The following table holds calculated outward shift of the neighbours, defect formation energy and maximum shift of a host atom for 8 point defects in crystals that contain tellurium. VASP was used with PBE for all of them.

```
crystal     crystal structure                                                       defect  mean outward shift of neighbours (Å)  defect formation energy (eV)  max. shift of a host atom (Å)
HgCdTe2                   R3m  Hg-on-Te antisite (next to 3 Cd and 1 Hg), cell of 28 atoms                                 0.052                         1.766                            1.3
Mg2Cd3Te5                 R3m                   Te vacancy (site 2 of 5), cell of 29 atoms                                −0.224                         3.155                            1.1
TeSe5                      P1                                 Te vacancy, cell of 29 atoms                                −0.284                         1.285                            0.4
Mg2Hg3Te4S                 Cm                  Mg vacancy (next to 4 Te), cell of 29 atoms                                −0.251                         3.099                            0.4
MgZnTe2                Pmn2_1                                 Mg vacancy, cell of 31 atoms                                −0.210                         3.559                            0.3
CuBiTeO                P4/nmm                                  O vacancy, cell of 31 atoms                                −0.010                         3.010                            0.3
KLaTe2                   R-3m                                 Te vacancy, cell of 27 atoms                                 0.097                         3.892                            0.1
Bi3SbTe6                    –     Sb-on-Bi antisite (site 2 of 3), sheet, cell of 20 atoms                                −0.055                         0.273                            0.1
```

There is no clear link between the outward shift of the neighbours and the defect formation energy in this set. The defect energies assume neutral defects. They also assume that atoms go to or come from the pure elements.